### Crystals of space group R3m: maximum zone-centre phonon frequency without LO shift, minimum optical phonon frequency and Fermi velocity

The table lists the maximum zone-centre phonon frequency without LO shift, minimum optical phonon frequency and Fermi velocity of 7 crystals of space group R3m, calculated with PBE+D3(BJ) in CP2K 2026.2.

\begin{tabular}{lrrr}
\hline
crystal & max. phonon at Γ, no LO shift (cm⁻¹) & min. optical phonon at Γ (cm⁻¹) & mean Fermi velocity (×10⁵ m/s) \\
\hline
Si3C & 724 & 145 & 7.5 \\
InAuSb2 & 165 & 21 & 6.0 \\
AlBSbAs & 597 & 78 & 4.1 \\
Zn2BiBr & 198 & -70 & 3.9 \\
GaInSbP & 331 & -28 & 3.7 \\
Cd2SbCl & 180 & 20 & 3.7 \\
Ag2HN & 3103 & -391 & 2.1 \\
\hline
\end{tabular}

The Fermi velocity is highest for Si3C and lowest for Ag2HN. Crystals with a higher Fermi velocity tend to have a higher minimum optical phonon frequency as well. The tendency does not hold for Zn2BiBr and Cd2SbCl. Although Zn2BiBr has a higher Fermi velocity, 3.9 ×10⁵ m/s compared with 3.7 ×10⁵ m/s, its minimum optical phonon frequency of -70 cm⁻¹ is lower than the 20 cm⁻¹ of Cd2SbCl. A negative value in the phonon table stands for an imaginary frequency. Such a mode signals that this form of the structure is not stable.